# Band gap and ionisation energy in films with (11-20) faces

Here we compare 7 films with (11-20) faces. We calculate their band gap and ionisation energy with HSE06+D3(BJ), using VASP. r2SCAN supplies the relaxed structures on which these calculations rest.

\begin{tabular}{lrrrr}
\hline
crystal & crystal structure & film & band gap (eV) & ionisation energy (eV) \\
\hline
InGaZnO4(11-20) & R3m & 8.2 Å & 3.0 & 7.12 \\
Al2GaIn2P5(11-20) & R3m & 4.0 Å & 2.8 & 6.18 \\
ZnHgTeS(11-20) & P3m1 & 6.5 Å & 2.3 & 6.16 \\
Ga3In2As4P(11-20) & R3m & 6.1 Å & 1.0 & 5.45 \\
Cd2PCl(11-20) & R3m & 10.8 Å & 1.6 & 5.34 \\
Ga2InSbAs2(11-20) & P3m1 & 6.4 Å & 0.9 & 5.31 \\
In2SbP(11-20) & P3m1 & 8.9 Å & 1.7 & 5.30 \\
\hline
\end{tabular}

Crystals with a higher ionisation energy mostly have a larger band gap as well. Compare Ga3In2As4P(11-20) and In2SbP(11-20). The ionisation energy of Ga3In2As4P(11-20) is higher, 5.45 eV against 5.30 eV, but its band gap is smaller: 1.0 eV against 1.7 eV.